### Change in volume per atom and distance to the site's neighbours of point defects in crystals that contain antimony

The table holds calculated change in volume per atom and distance to the site's neighbours. It covers 8 point defects in crystals that contain antimony. The calculations used PBE in VASP.

```
crystal     crystal structure                                                               defect  change in volume (%)  mean distance to neighbours (Å)
YbMg2BiSb                P3m1                                                                25% K                 2.938                             3.40
LaSbTe                   Cmme  Pb-doped, +0.8% biaxial strain in the (110) plane, cell of 24 atoms                 0.465                             3.36
GaSb                 wurtzite                                                             5.56% Te                 1.117                             2.80
ZrCoSb           half-Heusler                                           Te-doped, cell of 24 atoms                 0.034                             2.62
RuSb2                    Pnnm                    12.5% Fe, −2.4% biaxial strain in the (001) plane                 0.063                             2.57
In4SbAsP2                 R3m                                           Al-doped, cell of 32 atoms                −1.361                             2.55
GaInSb2                  P3m1                                                             5.56% Si                −1.686                             2.53
Ga6SbAs2P3               P3m1                                                             16.7% Fe                −2.444                             2.39
```

The largest distance to the site's neighbours belongs to YbMg2BiSb with 25% K, at 3.40 Å. The smallest distance to the site's neighbours belongs to Ga6SbAs2P3 with 16.7% Fe, at 2.39 Å. There is a positive tendency. Where the change in volume per atom is larger, the distance to the site's neighbours is mostly larger too. An exception: GaSb with 5.56% Te has a larger change in volume per atom than Pb-doped LaSbTe (1.117 % against 0.465 %). Its distance to the site's neighbours is smaller all the same (2.80 Å against 3.36 Å).